### Band gaps across crystals that contain tin

For 9 crystals that contain tin, we calculated the band gaps with optB88-vdW in VASP, and the results are gathered in the table below. We take the crystal structures as relaxed earlier with rVV10. Unlike the other columns, the mean atomic mass needs no calculation of the crystal. The formula fixes it.

\begin{tabular}{lrrr}
\hline
crystal & structure & mean atomic mass (u) & band gap (eV) \\
\hline
MgGe2SnO5 & P3m1 & 40.9 & 0.00 \\
Ge2SnPbF8 & P1 & 51.9 & 3.83 \\
MoSn4S10 & P-3m1 & 59.4 & 0.00 \\
SnO & Cmce & 67.4 & 1.43 \\
PtSn2Se3S3 & Cm & 85.1 & 0.53 \\
GeSnSe2 & P2\_1/m & 87.3 & 0.69 \\
SnSe & Cmcm & 98.8 & 0.50 \\
SnPbTeC & R3m & 116.4 & 0.00 \\
SnPbTeSe & R3m & 133.1 & 0.31 \\
\hline
\end{tabular}

For the 3 crystals that contain germanium, the mean band gap comes to 1.51 eV. The remaining crystals average 0.46 eV. If we compare the mean atomic mass with the band gap, no consistent pattern appears for these crystals.